**Crystals of two elements: band gaps**

The table lists the band gaps of 10 crystals of two elements, calculated with HSE06 in VASP. The column for mean atomic mass follows from the formula of each crystal and does not depend on the calculations.

```
crystal           band gap (eV)  mean atomic mass (u)
SiTe2 (R3m)                 0.0                  94.4
TaO2 (P4_2/mnm)             0.0                  71.0
SnSe (rock salt)            0.6                  98.8
GeH (P-3m1)                 1.6                  36.8
In2O3 (R-3c)                2.7                  55.5
SrTe (P6_3/mmc)             2.9                 107.6
CaSe (NiAs type)            3.2                  59.5
CsH (CsCl type)             3.6                  67.0
SrO (NiAs type)             4.5                  51.8
RbBr (R3m)                  5.2                  82.7
```

Comparing the band gap with the mean atomic mass across the table reveals no clear pattern.